**Data memo: electron affinity, ionisation energy and minimum direct gap of sheets that contain sulfur**

This table collects electron affinity, ionisation energy and minimum direct gap for 10 sheets that contain sulfur, all obtained from LDA calculations in PySCF. The crystal structures were relaxed beforehand with a different method, PBE+D3(BJ).

```
crystal                      form  electron affinity (eV)  ionisation energy (eV)  minimum direct gap (eV)
ZrS2           parallel, S over S                    5.88                     6.7                     1.51
HfS2                     3 layers                    5.63                     6.6                     1.75
SnS2           parallel, S over S                    5.56                     6.9                     1.67
ZrSeS      turned 180°, S over Zr                    5.50                     6.0                     1.09
HfS3                 single layer                    5.27                     6.2                     1.07
InS         turned 180°, S over S                    5.03                     6.3                     1.35
Bi2S3                    2 layers                    4.75                     5.9                     1.25
Cu2WSe2S2                2 layers                    4.27                     5.7                     1.55
GeS2                 single layer                    4.16                     5.5                     1.46
P2S3                     2 layers                    3.75                     5.6                     1.85
```

No clear relation between the minimum direct gap and the ionisation energy is apparent in these data. The minimum direct gap is largest for P2S3, at 1.85 eV, and smallest for HfS3, at 1.07 eV.